I calculated the formation energy, minimum optical phonon frequency and maximum zone-centre phonon frequency without LO shift for 9 crystals of two elements with BLYP, using SIESTA, and list the results below.

```
crystal	formation energy (eV/atom)	min. optical phonon at Γ (cm⁻¹)	max. phonon at Γ, no LO shift (cm⁻¹)
Ta3Ga (Pm-3n)	0.00	-48.20	208
Hf2Rh (I4/mcm)	-0.61	70.17	202
Ta2Rh (I4/mcm)	-0.31	74.90	312
CoRu (NiAs type)	0.18	110.43	227
MgTi3 (Cu3Au type)	0.14	123.09	288
Si5C3 (P-43m)	0.15	264.10	660
MoP (WC type)	-0.51	349.67	373
MoC (WC type)	-0.22	472.86	560
WC (WC type)	-0.23	508.86	569
```

The formation energy ranges from -0.61 eV/atom for Hf2Rh to 0.18 eV/atom for CoRu. In this set, knowing the formation energy of a crystal tells little about its maximum zone-centre phonon frequency without LO shift.

I report imaginary phonon frequencies with a minus sign in the table. A structure with such a mode is not stable in this form.